## Computed density and mean nearest-neighbour distance of crystals of space group Cmm2

We calculated the density and mean nearest-neighbour distance of 9 crystals of space group Cmm2 with MACE-MPA-0 in MACE 0.3.16. The table reports the results. The formula alone fixes the mean atomic mass listed in the table.

```
crystal	mean atomic mass (u)	density (g/cm³)	mean nearest-neighbour distance (Å)
TaW	182.4	17.7	2.77
Mg3Sb2As2P2	58.7	3.6	2.66
Hf2TaIrO8	71.5	9.7	2.03
Hf2NbIrO8	64.2	8.7	2.04
Hf2TiNbSe8	94.1	6.2	2.55
YScSi3N4O3	26.8	3.8	1.79
Hf2VIrO8	60.7	8.6	2.00
Si2GeSnO8	31.3	5.5	1.82
NbW2MoC4	75.6	11.8	2.20
```

- At 17.7 g/cm³, the density of TaW is the highest in the table. At the other end stands Mg3Sb2As2P2, with 3.6 g/cm³.
- Crystals with a higher density tend to have a higher mean atomic mass as well.
- Compare Hf2TaIrO8 with Hf2TiNbSe8. The density is 9.7 g/cm³ for Hf2TaIrO8 and 6.2 g/cm³ for Hf2TiNbSe8. The mean atomic mass, however, is 71.5 u for Hf2TaIrO8 and 94.1 u for Hf2TiNbSe8, so it is lower for Hf2TaIrO8.
- Heavier atoms would by themselves make Hf2TiNbSe8 denser than Hf2TaIrO8. The atoms of Hf2TiNbSe8, however, take up more space. The volume per atom is 25.2 Å³ for Hf2TiNbSe8 and 12.2 Å³ for Hf2TaIrO8. This is why Hf2TiNbSe8 is the less dense crystal.

Calculations of this kind do not show whether all of these crystals can be made. Some of them exist only on paper.